Work function, surface energy and density of states near the Fermi level for films that contain molybdenum

Calculations with PBE in VASP 6.6.1 provided the work function, surface energy and density of states near the Fermi level for the 9 films that contain molybdenum in the following table.

| crystal | crystal structure | film | work function (eV) | surface energy (J/m²) | DOS within 0.2 eV of the Fermi level (states/eV per atom) |
|---|---|---|---|---|---|
| VMoN2(11-20) | P-6m2 | 4.2 Å | 3.99 | 2.593 | 0.80 |
| MoP2(010) | Cmc2_1 | 5.6 Å | 4.90 | 1.261 | 0.59 |
| RbRuMoAs2(100) | I-4m2 | 3.9 Å | 4.07 | 0.975 | 1.00 |
| IrMoO5(010) | Amm2 | 9.9 Å | 5.26 | 0.618 | 0.31 |
| Al4RuMo(100) | Cmmm | 4.5 Å | 4.39 | 1.611 | 0.92 |
| TiAl6Mo(010) | C2/m | 5.7 Å | 4.39 | 1.831 | 0.65 |
| WMoC(010) | P2_12_12 | 7.8 Å | 3.82 | 3.272 | 0.67 |
| HfMoSi(001) | Pnma | 16.4 Å | 4.25 | 2.396 | 0.54 |
| NbMoCN(11-20) | P6_3mc | 5.9 Å | 3.78 | 2.754 | 0.53 |

For work function, the extremes are IrMoO5(010) with 5.26 eV and NbMoCN(11-20) with 3.78 eV. Crystals with a larger work function mostly have a lower surface energy. One case against the tendency: TiAl6Mo(010), with a larger work function than RbRuMoAs2(100) (4.39 eV against 4.07 eV), has a surface energy of 1.831 J/m², which is higher than the 0.975 J/m² of RbRuMoAs2(100).